For 6 crystals of four elements, the elastic constant C33, Debye temperature and estimated Vickers hardness were calculated with MACE-MPA-0 using MACE. The results are given below.

| crystal | structure | C33 (GPa) | elastic Debye temperature (K) | estimated Vickers hardness (GPa) |
|---|---|---|---|---|
| AlIn2Sb2P | I-4m2 | 71.79 | 230.0 | 3.39 |
| Al6As3P2N | P3m1 | 170.82 | 363.4 | 4.17 |
| AlGaSbAs | R3m | 107.29 | 274.5 | 4.22 |
| Al3InAs2N2 | P3m1 | 165.50 | 332.1 | 4.43 |
| InB4Sb4P | I-4 | 126.22 | 294.1 | 4.89 |
| Ga2InB2P5 | I-4m2 | 161.37 | 386.1 | 5.58 |

At 170.82 GPa, the elastic constant C33 of Al6As3P2N is the highest in the set. That of AlIn2Sb2P, 71.79 GPa, is the lowest. In most cases, a higher elastic constant C33 goes with a higher Debye temperature. The tendency does not hold for Al6As3P2N and Ga2InB2P5. The elastic constant C33 of Al6As3P2N is higher, 170.82 GPa against 161.37 GPa, but its Debye temperature, 363.4 K, is lower than that of Ga2InB2P5, 386.1 K. The mean elastic constant C33 is 101.77 GPa among the 3 crystals that contain antimony and 165.90 GPa among the others.